The table lists Debye temperature, elastic constant C44, Poisson's ratio and shear modulus for 17 crystals that contain gallium, calculated with PET-OMat-S in UPET 0.3.1.

```
crystal        structure  elastic Debye temperature (K)  C44 (GPa)  Poisson's ratio  shear modulus (GPa)
AlGaBiP             P3m1                          224.5      14.18           0.3079                 21.3
AlGaIn3N5            R3m                          457.6      55.27           0.2893                 66.7
Al4GaN5              R3m                          840.9     104.20           0.2336                120.6
GaIn5N6             P31m                          408.0      54.56           0.2887                 61.3
TiGa2Ag           P4/mmm                          335.1      51.07           0.2939                 49.1
GaAgHg2S4          I-42m                          198.8      25.04           0.3507                 17.8
Al2Ga2Sb3As          R3m                          277.3      26.54           0.2475                 30.4
Y3GaN4             P-43m                          337.9      43.98           0.3657                 32.4
LaGa5Ir           P4/mmm                          308.4      57.39           0.2324                 52.0
VGa3O7               R3m                          478.7      53.19           0.3275                 49.8
Al2Ga3BN6           P3m1                          781.5     110.41           0.2313                128.0
Al2GaInN4          P-42m                          631.4     131.17           0.2537                 97.0
CaGa2        cubic Laves                          331.9      37.57           0.1595                 36.9
Ga2InN3             P3m1                          512.5      72.12           0.2575                 83.3
TiMn2Ga5          I4/mmm                          388.2      61.71           0.2672                 59.0
YGaN2              P-4m2                          351.4      24.60           0.3684                 34.6
Al2Ga2InP5           R3m                          416.6      38.87           0.2542                 43.6
```

The Debye temperature is highest for Al4GaN5, at 840.9 K, and lowest for GaAgHg2S4, at 198.8 K. A higher shear modulus is mostly found in crystals whose Debye temperature is higher. YGaN2 does not fit this trend. Its Debye temperature is higher than that of LaGa5Ir (351.4 K against 308.4 K), yet its shear modulus is lower (34.6 GPa against 52.0 GPa). A further exception: VGa3O7 has a higher Debye temperature than GaIn5N6, 478.7 K against 408.0 K, but its shear modulus is lower, 49.8 GPa against 61.3 GPa. Averaged over the 8 crystals that contain nitrogen, the Debye temperature is 540.1 K. The remaining crystals average 328.8 K.